### Crystals of space group Pm: computed minimum direct gaps

For 10 crystals of space group Pm, the minimum direct gaps were calculated with LDA using GPAW 26.7.0. The values are given below. All structures were relaxed with rev-vdW-DF2 before these calculations were carried out. The mean atomic mass in the table is not a result of the calculations but follows directly from the formula.

\begin{tabular}{lrr}
\hline
crystal & minimum direct gap (eV) & mean atomic mass (u) \\
\hline
Ag2C2SN2O & 2.2 & 39.48 \\
WMo3O12 & 2.2 & 41.48 \\
Au2C2SN2O & 1.8 & 61.75 \\
WSiBi2O8 & 1.7 & 63.16 \\
SnPbI2Br2 & 1.7 & 123.25 \\
SnPb3O4 & 1.6 & 100.54 \\
WMo3Te5S3 & 1.0 & 100.49 \\
ZnSnO2 & 0.6 & 54.02 \\
Pb4TeSeS2 & 0.5 & 137.44 \\
GeSb2Te3Se & 0.3 & 111.13 \\
\hline
\end{tabular}

Averaged over the 3 crystals that contain tellurium, the minimum direct gap comes to 0.6 eV, while the other crystals give a mean of 1.7 eV. Where a crystal has a larger minimum direct gap than another, its mean atomic mass is in most cases lower. An exception is found for SnPbI2Br2 and ZnSnO2: SnPbI2Br2 has the larger minimum direct gap of the two (1.7 eV against 0.6 eV), yet its mean atomic mass is higher (123.25 u against 54.02 u).